Point defects in crystals that contain niobium: maximum atomic spin moment and gap between filled and empty levels

For 8 point defects in crystals that contain niobium, the maximum atomic spin moment and gap between filled and empty levels given here were calculated with HSE06, using VASP 6.6.1. All structures used here were previously relaxed with PBE.

```json
[
  {"crystal": "YNbSi2O8", "crystal structure": "I-4", "defect": "In-doped, cell of 24 atoms", "max. spin moment of an atom (μB)": 0.2, "gap between filled and empty levels (eV)": 0.00},
  {"crystal": "Li16Nb2N8O", "crystal structure": "R-3", "defect": "Li vacancy (next to 6 Li and 4 N), cell of 26 atoms", "max. spin moment of an atom (μB)": 0.2, "gap between filled and empty levels (eV)": 0.00},
  {"crystal": "Li2TaNbO6", "crystal structure": "R-3", "defect": "Hf-doped, cell of 40 atoms", "max. spin moment of an atom (μB)": 0.1, "gap between filled and empty levels (eV)": 0.00},
  {"crystal": "NbSi2BiO8", "crystal structure": "I-4m2", "defect": "V-doped, cell of 36 atoms", "max. spin moment of an atom (μB)": 0.5, "gap between filled and empty levels (eV)": 0.02},
  {"crystal": "Li2NbMn3O8", "crystal structure": "C2/m", "defect": "Ge-doped, cell of 28 atoms", "max. spin moment of an atom (μB)": 4.5, "gap between filled and empty levels (eV)": 0.21},
  {"crystal": "Na2TaNbO6", "crystal structure": "C2", "defect": "25% Hg", "max. spin moment of an atom (μB)": 0.4, "gap between filled and empty levels (eV)": 1.19},
  {"crystal": "LiNbMnO4", "crystal structure": "P4_322", "defect": "N-doped, cell of 28 atoms", "max. spin moment of an atom (μB)": 4.5, "gap between filled and empty levels (eV)": 1.30},
  {"crystal": "NbVO5", "crystal structure": "Cc", "defect": "10% N", "max. spin moment of an atom (μB)": 0.6, "gap between filled and empty levels (eV)": 1.44}
]
```

Taken as a whole, the data suggest that a larger maximum atomic spin moment is usually accompanied by a larger gap between filled and empty levels. The tendency does not hold for Ge-doped Li2NbMn3O8 and NbVO5 with 10% N. With a maximum atomic spin moment of 4.5 μB, Ge-doped Li2NbMn3O8 exceeds NbVO5 with 10% N (0.6 μB) in this respect, but its gap between filled and empty levels of 0.21 eV is smaller than that of NbVO5 with 10% N, which is 1.44 eV.